### A table of ionisation energy, electron affinity and band gap for sheets that contain sulfur

Here we have 6 sheets that contain sulfur. For each one the table gives the ionisation energy, electron affinity and band gap. These are calculated values, from optB88-vdW runs in Quantum ESPRESSO. All structures had already been relaxed with PBE+D3(BJ). The calculations here used those structures.

```
crystal                           form  ionisation energy (eV)  electron affinity (eV)  band gap (eV)
MoS2                          4 layers                     5.5                   4.617           0.90
WS2       turned 180°, S over a hollow                     5.5                   4.120           1.43
WMoSe2S2                  single layer                     5.7                   4.004           1.72
Sb2S3                     single layer                     6.1                   5.272           0.81
HfS2                          2 layers                     6.6                   5.388           1.18
SnS2             turned 180°, S over S                     6.9                   5.585           1.36
```

In this set, SnS2 has the largest electron affinity: 5.585 eV. WMoSe2S2 lies at the other end, with 4.004 eV. There is a trend here. As the ionisation energy goes up, the electron affinity tends to go up too. Expect some exceptions. The trend does not hold for every pair. Compare WMoSe2S2 with MoS2. The ionisation energy of WMoSe2S2 is 5.7 eV, that of MoS2 is 5.5 eV. But the electron affinity of WMoSe2S2 is smaller, at 4.004 eV against 4.617 eV.